## Calculated band gap and formation energy for crystals that contain caesium

This entry collects band gap and formation energy of 9 crystals that contain caesium. We calculated everything with PBEsol, using Quantum ESPRESSO.

| crystal | band gap (eV) | formation energy (eV/atom) |
|---|---|---|
| CsCSN (Pnma) | 4.192 | -0.463 |
| Cs6ZnSnTe6 (Cm) | 1.113 | -0.844 |
| CsLiMn3O6 (C2) | 1.076 | -1.695 |
| Cs2Cd2Br3F3 (R-3m) | 0.696 | -1.819 |
| CsAlSe2 (Fd-3m) | 0.530 | -0.814 |
| Cs2LiTe3 (Cmcm) | 0.000 | -0.760 |
| Cs2CoAgF6 (Fm-3m) | 0.000 | -2.082 |
| Cs2Mg5Sn3 (I4/mmm) | 0.000 | -0.262 |
| CsK3 (P4/mmm) | 0.000 | 0.007 |

Sorting by band gap leaves the formation energy column without any clear trend.

Expect the PBEsol band gaps to be smaller than measured ones, as they usually are.